Maximum atomic spin moment and density of states near the Fermi level for a set of point defects in crystals that contain chromium

Below are calculated values of the maximum atomic spin moment and density of states near the Fermi level for 15 point defects in crystals that contain chromium. The method is r2SCAN, and the program is the unnamed code.

| crystal | crystal structure | defect | max. spin moment of an atom (μB) | DOS within 0.4 eV of the Fermi level (states/eV per atom) |
|---|---|---|---|---|
| CrTe | NiAs type | 16.7% Br | 3.925 | 0.39 |
| CrCo2Si | Heusler | Ga-doped, cell of 32 atoms | 2.044 | 0.46 |
| CrMo3N4 | P-3m1 | Co-doped, cell of 32 atoms | 2.345 | 0.33 |
| NbCr2 | cubic Laves | Cr-on-Nb antisite, cell of 24 atoms | 2.870 | 0.89 |
| TiCrC2 | R-3m | Fe-doped, cell of 28 atoms | 2.372 | 0.44 |
| CrIr3 | Cu3Au type | V-doped, cell of 32 atoms | 2.432 | 0.71 |
| CrRh3 | Cu3Au type | far pair of Pt dopants, cell of 16 atoms | 2.821 | 1.02 |
| TiCrMo2B4 | Amm2 | N interstitial, cell of 25 atoms | 1.805 | 0.39 |
| VCrO3 | R3c | Mn-doped, cell of 40 atoms | 3.697 | 0.24 |
| CrAg2O2 | P-3m1 | Cr vacancy, cell of 34 atoms | 2.060 | 0.22 |
| ZrTi2CrN4 | Cm | Ru-doped, cell of 32 atoms | 2.203 | 0.37 |
| Cr2FeS4 | spinel | S interstitial, cell of 29 atoms | 3.261 | 0.25 |
| TiCrN2 | R-3m | W-doped, cell of 28 atoms | 2.215 | 0.33 |
| MnCrSb2 | Pnnm | Fe-doped, cell of 32 atoms | 3.888 | 0.39 |
| Mg6ZnCrO8 | P4/mmm | N-doped, cell of 32 atoms | 2.808 | 0.03 |

In this table, the maximum atomic spin moment and the density of states near the Fermi level show no clear relation. At the top of the range in maximum atomic spin moment stands CrTe with 16.7% Br, with 3.925 μB. At the bottom stands the N interstitial in TiCrMo2B4, with 1.805 μB.